We calculated the mean nearest-neighbour distance and band gap of 6 crystals of three elements with rev-vdW-DF2 in VASP, and the results are listed below.

| crystal | structure | mean nearest-neighbour distance (Å) | band gap (eV) |
|---|---|---|---|
| GeSn3C2 | P6_3mc | 2.2812 | 0.00 |
| BaSnF4 | P4/nmm | 2.3439 | 3.55 |
| Ge2PBr | Pmn2_1 | 2.5015 | 1.08 |
| ZnPbSe2 | R3m | 2.5853 | 0.68 |
| V4Te7Se | P3m1 | 2.6683 | 0.00 |
| InCuBr4 | C2/m | 2.6741 | 0.29 |

The band gap does not follow the mean nearest-neighbour distance in any obvious way across this set of crystals.